The density of states near the Fermi level, distance to the site's neighbours and change in volume per atom given here for 8 point defects in crystals that contain cadmium came from PBE calculations run in VASP.

```
crystal,crystal structure,defect,DOS within 0.4 eV of the Fermi level (states/eV per atom),mean distance to neighbours (Å),change in volume (%)
CaZnCd,Ima2,25% Au,0.6,3.094,-2.332
ScCd3,P6_3/mmc,"Ta-doped, cell of 24 atoms",0.6,3.084,-1.660
Li4In2CdPd,R3m,"Zn-doped, cell of 32 atoms",0.3,3.022,-1.566
MnCdO2,R-3m,"Al-doped, cell of 28 atoms",0.1,2.000,-0.830
Ti4AlCdC2,P-6m2,"Zn-doped, cell of 32 atoms",0.6,2.988,0.043
Mg4CdAg5,P4/mmm,6.25% In,0.3,2.941,0.351
Cd2SeS,R-3m,14.3% Cl,0.1,2.949,1.227
Be3Cd2TeS4,R3m,"Cl-doped, cell of 30 atoms",0.2,2.660,2.421
```

Cl-doped Be3Cd2TeS4 came out with the largest change in volume per atom (2.421 %), while CaZnCd with 25% Au had the smallest (-2.332 %). Where the distance to the site's neighbours was larger, the change in volume per atom was mostly smaller. Cd2SeS with 14.3% Cl and Al-doped MnCdO2 did not fit this. The distance to the site's neighbours of Cd2SeS with 14.3% Cl was larger (2.949 Å against 2.000 Å), but its change in volume per atom, 1.227 %, was larger than the -0.830 % of Al-doped MnCdO2.